Below are 8 films with (100) faces that contain oxygen with their ionisation energy, electron affinity and band gap. All values were calculated in GPAW at the PBEsol+D3(BJ) level. These calculations use geometries relaxed earlier with PBEsol.

```json
[
  {"crystal": "Ga3InO6(100)", "crystal structure": "–", "film": "12 Å, In at the surface", "ionisation energy (eV)": 6.74, "electron affinity (eV)": 4.6, "band gap (eV)": 2.13},
  {"crystal": "SiGeO4(100)", "crystal structure": "C2/m", "film": "13.1 Å", "ionisation energy (eV)": 6.15, "electron affinity (eV)": 6.0, "band gap (eV)": 0.16},
  {"crystal": "SnO2(100)", "crystal structure": "P4_2/mnm", "film": "11.9 Å", "ionisation energy (eV)": 8.06, "electron affinity (eV)": 6.6, "band gap (eV)": 1.47},
  {"crystal": "SiO2(100)", "crystal structure": "rutile", "film": "10.5 Å", "ionisation energy (eV)": 8.60, "electron affinity (eV)": 3.9, "band gap (eV)": 4.70},
  {"crystal": "AlGa3O6(100)", "crystal structure": "–", "film": "12 Å, Al at the surface", "ionisation energy (eV)": 6.80, "electron affinity (eV)": 4.2, "band gap (eV)": 2.56},
  {"crystal": "SnSiO4(100)", "crystal structure": "P-42_1m", "film": "8.9 Å", "ionisation energy (eV)": 7.43, "electron affinity (eV)": 5.5, "band gap (eV)": 1.97},
  {"crystal": "ZnSiO3(100)", "crystal structure": "C2/m", "film": "17.6 Å", "ionisation energy (eV)": 6.32, "electron affinity (eV)": 4.8, "band gap (eV)": 1.48},
  {"crystal": "GeO2(100)", "crystal structure": "P4_12_12", "film": "5.0 Å", "ionisation energy (eV)": 8.42, "electron affinity (eV)": 4.8, "band gap (eV)": 3.59}
]
```

Range of ionisation energy: from 6.15 eV for SiGeO4(100) up to 8.60 eV for SiO2(100). On the whole, crystals with a larger band gap also have a higher ionisation energy, though not without exception. The trend fails for Ga3InO6(100) and SnO2(100). Although the band gap of Ga3InO6(100) is larger (2.13 eV, against 1.47 eV), its ionisation energy is lower, at 6.74 eV against 8.06 eV. The band gap hardly differs between SnO2(100) (1.47 eV) and ZnSiO3(100) (1.48 eV), yet the ionisation energy does: 8.06 eV against 6.32 eV.